Point defects in crystals that contain selenium: maximum atomic spin moment, maximum gap near the Fermi level and substitution energy

The table lists the calculated maximum atomic spin moment, maximum gap near the Fermi level and substitution energy of 14 point defects in crystals that contain selenium, obtained with PBE in VASP 6.6.1.

```json
[
  {"crystal": "Al2TeSe", "crystal structure": "–", "defect": "Sn-doped, sheet, cell of 36 atoms", "max. spin moment of an atom (μB)": 0.06, "max. gap near the Fermi level (eV)": 1.509, "substitution energy (eV)": 1.45},
  {"crystal": "GeSe", "crystal structure": "–", "defect": "Cl-doped, sheet, cell of 32 atoms", "max. spin moment of an atom (μB)": 0.08, "max. gap near the Fermi level (eV)": 1.409, "substitution energy (eV)": 0.68},
  {"crystal": "Zn5SeS4", "crystal structure": "I-4", "defect": "Ga-doped, cell of 30 atoms", "max. spin moment of an atom (μB)": 0.25, "max. gap near the Fermi level (eV)": 1.408, "substitution energy (eV)": 1.50},
  {"crystal": "Al4Te2SeS", "crystal structure": "Pm", "defect": "As-doped, cell of 32 atoms", "max. spin moment of an atom (μB)": 0.25, "max. gap near the Fermi level (eV)": 1.114, "substitution energy (eV)": 1.85},
  {"crystal": "BaMgSe2", "crystal structure": "R-3m", "defect": "As-doped, cell of 28 atoms", "max. spin moment of an atom (μB)": 0.28, "max. gap near the Fermi level (eV)": 1.053, "substitution energy (eV)": 2.48},
  {"crystal": "GaInSeS", "crystal structure": "–", "defect": "Mg-doped, sheet, cell of 36 atoms", "max. spin moment of an atom (μB)": 0.18, "max. gap near the Fermi level (eV)": 0.900, "substitution energy (eV)": -0.21},
  {"crystal": "GeSe2", "crystal structure": "I-42d", "defect": "Cl-doped, cell of 24 atoms", "max. spin moment of an atom (μB)": 0.11, "max. gap near the Fermi level (eV)": 0.880, "substitution energy (eV)": 0.22},
  {"crystal": "Ga2In2SeS3", "crystal structure": "Pm", "defect": "Pb-doped, cell of 32 atoms", "max. spin moment of an atom (μB)": 0.19, "max. gap near the Fermi level (eV)": 0.866, "substitution energy (eV)": 1.14},
  {"crystal": "PtSn2Se2S4", "crystal structure": "–", "defect": "P-doped, sheet, cell of 27 atoms", "max. spin moment of an atom (μB)": 0.25, "max. gap near the Fermi level (eV)": 0.794, "substitution energy (eV)": 1.18},
  {"crystal": "NaTiCu3Se4", "crystal structure": "P-43m", "defect": "Cd-doped, cell of 36 atoms", "max. spin moment of an atom (μB)": 0.15, "max. gap near the Fermi level (eV)": 0.720, "substitution energy (eV)": 2.29},
  {"crystal": "Pt4Se7S", "crystal structure": "–", "defect": "V-doped, sheet, cell of 24 atoms", "max. spin moment of an atom (μB)": 1.09, "max. gap near the Fermi level (eV)": 0.556, "substitution energy (eV)": -0.37},
  {"crystal": "KSbSe2", "crystal structure": "P2/c", "defect": "Bi-doped, cell of 32 atoms", "max. spin moment of an atom (μB)": 0.33, "max. gap near the Fermi level (eV)": 0.489, "substitution energy (eV)": 2.07},
  {"crystal": "CrAgSeS", "crystal structure": "R3m", "defect": "Sb-doped, cell of 28 atoms", "max. spin moment of an atom (μB)": 2.90, "max. gap near the Fermi level (eV)": 0.316, "substitution energy (eV)": 1.55},
  {"crystal": "MnSe", "crystal structure": "R-3m", "defect": "Fe-doped, cell of 28 atoms", "max. spin moment of an atom (μB)": 4.16, "max. gap near the Fermi level (eV)": 0.274, "substitution energy (eV)": 1.04}
]
```

In most cases the maximum gap near the Fermi level is smaller where the maximum atomic spin moment is larger. As-doped BaMgSe2 departs from this: its maximum atomic spin moment is larger than that of Cd-doped NaTiCu3Se4 (0.28 μB against 0.15 μB), yet its maximum gap near the Fermi level is larger (1.053 eV against 0.720 eV). Of the crystals listed, Fe-doped MnSe has the largest maximum atomic spin moment (4.16 μB) and Sn-doped Al2TeSe the smallest maximum atomic spin moment (0.06 μB).

All defects are neutral. Their energies are given for atoms exchanged with the pure elements.